Calculated work function and density of states near the Fermi level for films with (100) faces

Unnamed-code calculations at the HSEsol level gave the work function and density of states near the Fermi level of the 8 films with (100) faces listed here. Geometries were relaxed with r2SCAN in a preceding step.

```
crystal        crystal structure    film  work function (eV)  DOS within 0.2 eV of the Fermi level (states/eV per atom)
Ta2Ni3(100)               P4/nmm   4.7 Å                4.31                                                      0.692
Ti2In5(100)               P4/mbm  14.9 Å                3.97                                                      0.607
InSnBi(100)                 I4mm   3.6 Å                4.10                                                      0.471
CrAl(100)                 P4/nmm  11.9 Å                4.27                                                      0.413
Nb8In(100)                I4/mmm  19.7 Å                3.91                                                      0.827
Nb2Ni(100)                I4/mcm   9.2 Å                3.66                                                      0.841
Ca2CuO3(100)                Immm   8.1 Å                3.42                                                      0.200
BaPt4Si4(100)               I4/m  16.9 Å                4.21                                                      0.223
```

The work function ranges from 3.42 eV for Ca2CuO3(100) to 4.31 eV for Ta2Ni3(100). Work function and density of states near the Fermi level show no clear relation in this table.